### Table of densities for crystals that contain sulfur

Here we list densities for 13 crystals that contain sulfur. The calculations used PBE and were run in VASP. The mean atomic mass is not a calculated result. It follows from the formula.

```
crystal,mean atomic mass (u),density (g/cm³)
Si3S2 (Pm-3m),29.68,2.3
HfS5 (Cmmm),56.47,2.7
ZnS (Pm-3n),48.72,3.2
Mg3Cd2S5 (P-1),45.80,4.0
BeCd3S4 (P-4m2),59.31,4.4
In2S (antifluorite),87.23,4.7
PdS3 (Cu3Au type),50.65,5.2
Sn3PbS4 (Pm),86.45,5.6
Sn2PbS3 (Cm),90.13,5.7
CdHg3S4 (I-42m),105.30,6.5
PtS2 (fluorite),86.40,8.1
Ru3S (Cu3Au type),83.82,10.2
Pt3S (Cu3Au type),154.32,16.3
```

Sorting by density roughly sorts by mean atomic mass too. Crystals with a higher density mostly have a higher mean atomic mass. Ru3S is an exception. Its density is higher than that of In2S (10.2 g/cm³ against 4.7 g/cm³). Yet its mean atomic mass is lower: 83.82 u against 87.23 u. The density of In2S is lower than that of Ru3S, even with heavier atoms. This comes from the space they take up. The volume per atom is 31.0 Å³ for In2S and 13.7 Å³ for Ru3S. The density is highest for Pt3S and lowest for Si3S2. The values are 16.3 g/cm³ and 2.3 g/cm³.